Effective electron mass and Young's modulus calculated for crystals that contain titanium

The effective electron mass and Young's modulus shown here were obtained from r2SCAN calculations in VASP 6.6.1 for 6 crystals that contain titanium.

```
crystal            structure  electron mass (mₑ)  Young's modulus (GPa)
TiNiSn          half-Heusler               0.784                 193.01
ZrTiAl4O10              Amm2               3.956                 232.44
TiGeO3      cubic perovskite               0.291                 240.07
Ti2SiGeO8              I-4m2               3.590                 246.63
SrCaTi2O6              Fm-3m               0.593                 296.15
TiSiO4                  Cmmm               0.918                 402.60
```

Sorting the crystals by Young's modulus did not bring them into any recognisable order of effective electron mass. ZrTiAl4O10 came out with the largest effective electron mass, 3.956 mₑ, and TiGeO3 with the smallest effective electron mass, 0.291 mₑ.